## Shear modulus, formation energy and bulk modulus calculated for crystals that contain niobium

For 14 crystals that contain niobium, the shear modulus, formation energy and bulk modulus were obtained from PET-OMat-S calculations in UPET and are collected in the following table.

| crystal | shear modulus (GPa) | formation energy (eV/atom) | bulk modulus (GPa) |
|---|---|---|---|
| Nb2Mo2SeS5 (Pm) | 52 | -0.8487 | 80.2 |
| Ta3Nb3C2N4 (Cm) | 160 | -0.8450 | 284.4 |
| BaNbMnAs2 (I-4m2) | 28 | -0.6577 | 55.6 |
| Li2NbVSe6 (P4/m) | 8 | -0.5863 | 56.4 |
| Hf5NbB4 (P4/m) | 88 | -0.4824 | 165.7 |
| Ta3NbC2N2 (P3m1) | 39 | -0.3967 | 222.3 |
| TaNbSbAs2P (Cm) | 74 | -0.3845 | 111.8 |
| Ta3NbPt2 (Pmc2_1) | 41 | -0.3349 | 207.8 |
| NbGaCS (R3m) | 59 | -0.1908 | 97.8 |
| TaNbMo2 (Pmmm) | 59 | -0.0758 | 216.2 |
| NbMo (P4/nmm) | 61 | -0.0686 | 209.4 |
| TiNbCu3 (I4mm) | 38 | 0.0210 | 145.0 |
| Nb3AlAgMo3 (Pmm2) | 52 | 0.0539 | 168.7 |
| NbMn (Cmmm) | 67 | 0.0947 | 154.9 |

For the crystals in the table, the bulk modulus gives no clear indication of the formation energy. The formation energy ranges from -0.8487 eV/atom for Nb2Mo2SeS5 to 0.0947 eV/atom for NbMn.